**Crystals that contain boron: minimum direct gap and formation energy**

The minimum direct gap and formation energy of 14 crystals that contain boron were calculated with PBE in VASP and are gathered in the table that follows.

\begin{tabular}{lrrr}
\hline
crystal & structure & minimum direct gap (eV) & formation energy (eV/atom) \\
\hline
CaSnB2O6 & R-3 & 4.02 & -2.43 \\
ZrHgB2O6 & R-3 & 2.98 & -2.29 \\
RbZn2BBr2O3 & R32 & 3.83 & -1.79 \\
Al6GaBN8 & P-42m & 3.28 & -1.15 \\
LiBS2 & I-42d & 2.51 & -0.80 \\
Sc2Ga3BN6 & Cm & 2.13 & -0.75 \\
AlGaBP3 & C222\_1 & 1.39 & -0.36 \\
Al4B3P7 & Cm & 0.92 & -0.35 \\
NaBS2 & R3m & 0.58 & -0.30 \\
AgBS2 & I-42d & 2.24 & -0.23 \\
InBN2 & I-42d & 1.79 & -0.23 \\
Al2B3P5 & R3m & 1.36 & -0.23 \\
AlIn2BN4 & Pm & 0.77 & -0.16 \\
B4SbAs2P & Pmm2 & 0.80 & 0.03 \\
\hline
\end{tabular}

The minimum direct gap ranges from 0.58 eV for NaBS2 to 4.02 eV for CaSnB2O6. Sorting the table by minimum direct gap shows the formation energy changing in the opposite direction in most cases, if not in all. Compare AgBS2 with AlGaBP3. The former has the larger minimum direct gap, 2.24 eV against 1.39 eV, but its formation energy is higher, -0.23 eV/atom against -0.36 eV/atom. A mean minimum direct gap of 3.61 eV is found for the 3 crystals that contain oxygen, compared with 1.62 eV for all other entries.